# Computed bulk modulus and shear modulus for crystals of three elements

For 13 crystals of three elements, we calculated the bulk modulus and shear modulus. The calculations used MACE-MPA-0 and were carried out in MACE.

| crystal | structure | bulk modulus (GPa) | shear modulus (GPa) |
|---|---|---|---|
| In5Sb2As3 | I-4m2 | 46.40 | 18.51 |
| Sr5Se4O | I4/mmm | 46.59 | 29.74 |
| Ca2MgSe3 | Immm | 51.21 | 32.56 |
| NdAuPb | P6_3mc | 66.11 | 33.97 |
| YTlO3 | R32 | 127.68 | 37.01 |
| CoIrSi4 | P4/mmm | 164.77 | 37.18 |
| Sc5NiSb3 | P6_3/mcm | 69.07 | 37.70 |
| Ga5As2P3 | R3m | 75.66 | 40.21 |
| Al4CuRh | P4/mmm | 110.63 | 53.32 |
| Gd2SeO2 | P-3m1 | 109.70 | 55.33 |
| Ni2Pd2Pt3 | R3m | 205.61 | 64.32 |
| TaCo4Mo | F-43m | 218.29 | 74.37 |
| Fe14CoNi | Cmmm | 200.24 | 93.33 |

The bulk modulus spans a range from 46.40 GPa for In5Sb2As3 to 218.29 GPa for TaCo4Mo. As a rule, the bulk modulus is higher where the shear modulus is higher. The tendency does not hold for Ga5As2P3 and YTlO3. Of the two, Ga5As2P3 has the higher shear modulus, at 40.21 GPa compared with 37.01 GPa. But its bulk modulus of 75.66 GPa is lower than the 127.68 GPa of YTlO3. The 3 crystals that contain cobalt have a mean bulk modulus of 194.43 GPa. The others average 90.87 GPa. Take CoIrSi4 and Sc5NiSb3. Their shear modulus is almost equal, at 37.18 GPa and 37.70 GPa. Yet the bulk modulus is 164.77 GPa for one and 69.07 GPa for the other.